C-axis product of resistivity and mean free path, formation energy, density and phonon-limited resistivity at 300 K of crystals of space group P6/mmm

Here are 13 crystals of space group P6/mmm, each with its c-axis product of resistivity and mean free path, formation energy, density and phonon-limited resistivity at 300 K as calculated with r2SCAN in the unnamed plane-wave code.

```
crystal   c-axis product of resistivity and mean free path (×10⁻¹⁶ Ω m²)  formation energy (eV/atom)  density (g/cm³)  resistivity from phonons at 300 K (μΩ cm)
AlB2                                                               6.742                      -0.046             3.18                                       3.97
In2Ni3Sn                                                           7.274                      -0.215             8.55                                       9.22
SrZn5                                                             11.073                      -0.228             6.31                                      15.12
Ni3AuSn2                                                           9.463                      -0.078            10.16                                       9.62
In2Ni3Au                                                           7.357                      -0.041            10.05                                      13.16
SrGa2Ag3                                                          10.889                      -0.235             7.31                                      31.67
InNi3Sn2                                                           9.914                      -0.241             8.60                                       8.32
TaCu2                                                              7.371                       0.033            12.62                                      12.30
LaCu2                                                             15.711                      -0.200             7.14                                      19.46
ScB2                                                              12.079                      -0.916             3.67                                       8.74
LuB2                                                              12.318                      -0.778             9.79                                      10.22
TiCu2                                                              6.298                      -0.111             7.46                                      22.55
SrGa2Pt3                                                           7.275                      -0.946            12.24                                      10.41
```

SrGa2Ag3 has the highest phonon-limited resistivity at 300 K in the table, at 31.67 μΩ cm. AlB2 has the lowest phonon-limited resistivity at 300 K, at 3.97 μΩ cm. In this set, the c-axis product of resistivity and mean free path and the phonon-limited resistivity at 300 K seem to vary independently of each other. Averaged over the 3 crystals that contain boron, the phonon-limited resistivity at 300 K is 7.64 μΩ cm. For the others it is 15.18 μΩ cm.